**Comparing shear modulus and bulk modulus in crystals of space group Cm**

Using SevenNet with SevenNet-l3i5+D3(BJ), the shear modulus and bulk modulus were calculated for 10 crystals of space group Cm. The table below shows what came out. The mean atomic mass is not a result of the calculations. It follows directly from the chemical formula.

| crystal | shear modulus (GPa) | mean atomic mass (u) | bulk modulus (GPa) |
|---|---|---|---|
| Bi2Sb2TeSe3S2 | 15.1 | 109.0 | 31 |
| Hf2SnSe4S2 | 19.3 | 95.1 | 34 |
| GaIn5Se6 | 12.2 | 93.1 | 29 |
| Sn4Se5S3 | 16.3 | 80.5 | 30 |
| Ga7InSe8 | 14.4 | 77.2 | 31 |
| HfZn2SnO6 | 44.9 | 52.4 | 120 |
| Sc3AlIn2N6 | 103.7 | 39.6 | 201 |
| SnSiO3 | 37.0 | 39.0 | 64 |
| ZnSiO3 | 48.5 | 28.3 | 121 |
| KPH2SeO3 | 13.4 | 24.9 | 24 |

The bulk modulus and the shear modulus tend to go together here. In most cases, a crystal whose bulk modulus is higher also has a shear modulus that is higher, although there can be exceptions. One exception is given by Ga7InSe8 and Sn4Se5S3, with values of bulk modulus of 31 GPa and 30 GPa and values of shear modulus of 14.4 GPa and 16.3 GPa. Here the crystal with the higher bulk modulus, Ga7InSe8, has the lower shear modulus. Taking the mean bulk modulus over the 6 crystals that contain selenium gives 30 GPa. For the remaining crystals, the mean is 126 GPa. The bulk modulus spans a range from 24 GPa for KPH2SeO3 up to 201 GPa for Sc3AlIn2N6. These are the lowest and highest values in the table.